**Calculated band gap and mean nearest-neighbour distance of crystals of space group P4/nmm**

This table gives calculated band gap and mean nearest-neighbour distance for 13 crystals of space group P4/nmm. The calculations used rVV10 and were run in the unnamed plane-wave code. Values of the mean atomic mass come from the chemical formula alone and are not outputs of the calculations.

| crystal | band gap (eV) | mean atomic mass (u) | mean nearest-neighbour distance (Å) |
|---|---|---|---|
| SnPbF4 | 3.31 | 67 | 2.31 |
| CuSnO2 | 0.00 | 54 | 2.04 |
| SnPbCl4 | 1.79 | 78 | 2.81 |
| GeO | 1.18 | 44 | 2.11 |
| CdSnBr4 | 0.20 | 92 | 2.85 |
| TiNbSe | 0.00 | 73 | 2.69 |
| SrSnBr4 | 2.29 | 88 | 2.98 |
| ZnO | 0.00 | 41 | 2.03 |
| ZnHgSn2Se4 | 0.00 | 102 | 2.74 |
| AgPbSBr | 0.00 | 107 | 2.73 |
| SnPbBr4 | 1.07 | 108 | 2.98 |
| Cd2SeS | 0.00 | 84 | 2.75 |
| PbSe | 0.16 | 143 | 3.03 |

As a rule, though with some exceptions, the mean atomic mass is higher for crystals whose mean nearest-neighbour distance is larger. Compared with AgPbSBr, SnPbCl4 has a larger mean nearest-neighbour distance (2.81 Å versus 2.73 Å) but a lower mean atomic mass (78 u versus 107 u), contrary to the general pattern. Along SnPbF4 2.31 Å, SnPbCl4 2.81 Å, SnPbBr4 2.98 Å, where a single element is exchanged for the one below it in the periodic table, every step brings an increase in mean nearest-neighbour distance. Among these crystals, PbSe shows the largest mean nearest-neighbour distance (3.03 Å), while ZnO shows the smallest (2.03 Å).